We calculated the band gap and ionisation energy of 15 films with (001) faces. The method was HSE06@PBE. The program was GPAW 26.7.0. The results are collected in the table below. Keep in mind how the structures were prepared. They were relaxed earlier with PBEsol.

| crystal | crystal structure | film | band gap (eV) | ionisation energy (eV) |
|---|---|---|---|---|
| PdPtSe4(001) | P2_1/c | 8.9 Å | 0.877 | 5.33 |
| LiInO2(001) | I4_1/amd | 9.3 Å | 2.305 | 6.21 |
| SiGe(001) | C2/c | 5.6 Å, H-capped | 2.808 | 5.69 |
| Zr3Sn2O10(001) | – | 8 Å, Sn at the surface | 3.263 | 7.41 |
| C(001) | Ia-3 | 6.7 Å, H-capped | 3.376 | 4.19 |
| RbH(001) | rock salt | 11.9 Å | 3.528 | 4.20 |
| SrO(001) | rock salt | 10.3 Å | 3.792 | 4.82 |
| MoPbO4(001) | I4_1/a | 6.0 Å | 4.431 | 7.88 |
| MgWO4(001) | P2/c | 7.4 Å | 4.637 | 8.12 |
| TaAlO4(001) | P2/c | 9.8 Å | 4.867 | 8.01 |
| LiAlO2(001) | P4_12_12 | 4.7 Å | 5.115 | 7.36 |
| ZnWO4(001) | P2/c | 4.9 Å | 5.839 | 9.11 |
| ZrSiO4(001) | I4_1/a | 10.5 Å | 6.273 | 8.71 |
| RbF(001) | rock salt | 11.2 Å | 6.778 | 7.44 |
| Al2SiO5(001) | Cmcm | 13.6 Å | 6.854 | 9.20 |

There is a tendency in the table. Crystals with a larger band gap generally show a higher ionisation energy. It holds for most crystals, but not necessarily for all. Here is one exception. The band gap of RbH(001) is 3.528 eV, and that of LiInO2(001) is 2.305 eV. So RbH(001) has the larger band gap. But the ionisation energy of RbH(001) is lower: 4.20 eV, compared with 6.21 eV for LiInO2(001). Likewise, C(001) and PdPtSe4(001) do not fit the tendency. The band gap of C(001), 3.376 eV, is larger than the 0.877 eV of PdPtSe4(001). Even so, C(001) has the lower ionisation energy. Its value is 4.19 eV, while PdPtSe4(001) has 5.33 eV.